## Transverse speed of sound and elastic constant C33 for a set of crystals that contain potassium: calculated values

This section reports calculated transverse speed of sound and elastic constant C33 for 13 crystals that contain potassium. All values were obtained with MACE-MPA-0 as implemented in MACE 0.3.16.

| crystal | transverse speed of sound (km/s) | C33 (GPa) |
|---|---|---|
| KLaTi2O6 (P4/mmm) | 4.42 | 320 |
| KLaHf2O6 (P4/mmm) | 3.46 | 343 |
| KCrS2 (R-3m) | 3.40 | 108 |
| K2Si2O5 (I4_1/a) | 3.34 | 94 |
| KSn2BiO6 (P4/mmm) | 3.24 | 290 |
| KLaGeO4 (P4/nmm) | 3.21 | 137 |
| K2SrSb2O7 (I4/mmm) | 3.15 | 70 |
| KSbO2 (R-3m) | 2.65 | 97 |
| KLi2CuO2 (I4mm) | 2.35 | 84 |
| KBiO2 (R-3m) | 2.32 | 107 |
| RbKSn2O3 (R-3m) | 2.01 | 28 |
| KSr2AsCl2 (P-6m2) | 1.90 | 44 |
| K2BrCl (P4/mmm) | 1.71 | 44 |

At the two ends of the range in transverse speed of sound are K2BrCl, with 1.71 km/s, and KLaTi2O6, with 4.42 km/s. In general, the elastic constant C33 is higher where the transverse speed of sound is higher, with some exceptions. The tendency does not hold for K2SrSb2O7 and KBiO2: with 3.15 km/s the transverse speed of sound of K2SrSb2O7 is higher than the 2.32 km/s of KBiO2, while the elastic constant C33 of K2SrSb2O7, 70 GPa, is lower than that of KBiO2, 107 GPa. With a transverse speed of sound of 3.46 km/s, KLaHf2O6 is close to KCrS2 (3.40 km/s). Their elastic constants C33, however, are clearly different: 343 GPa for KLaHf2O6 and 108 GPa for KCrS2. The 3 crystals that contain lanthanum have a mean transverse speed of sound of 3.70 km/s, compared with 2.61 km/s for the remaining ones.